The table below gives the mean nearest-neighbour distance, density of states near the Fermi level and density of 12 crystals of space group C2/m, calculated with PBEsol in VASP.

| crystal | mean nearest-neighbour distance (Å) | DOS within 0.2 eV of the Fermi level (states/eV per atom) | density (g/cm³) |
|---|---|---|---|
| Ta6O | 2.1632 | 0.5 | 16.33 |
| Pt4SiGe | 2.4574 | 0.3 | 15.38 |
| NiPtRu2 | 2.5886 | 1.4 | 14.45 |
| Co2NiPt | 2.4834 | 1.1 | 13.14 |
| TaV2WC4 | 2.0903 | 0.4 | 10.98 |
| TaSb2 | 2.8404 | 0.1 | 10.61 |
| FeNi4Pd2 | 2.4787 | 1.2 | 10.08 |
| HfNb4N5 | 2.1730 | 0.4 | 9.64 |
| Co2Cu | 2.4200 | 0.9 | 9.40 |
| Fe5Co2 | 2.4189 | 0.7 | 8.57 |
| TiMo3C4 | 2.1401 | 0.4 | 7.91 |
| BaSi2 | 2.7361 | 0.4 | 4.38 |

If we sort the table by mean nearest-neighbour distance, TaSb2 comes out on top with 2.8404 Å and TaV2WC4 at the bottom with 2.0903 Å. Sorting the table by density of states near the Fermi level does not put the mean nearest-neighbour distance in any recognisable order.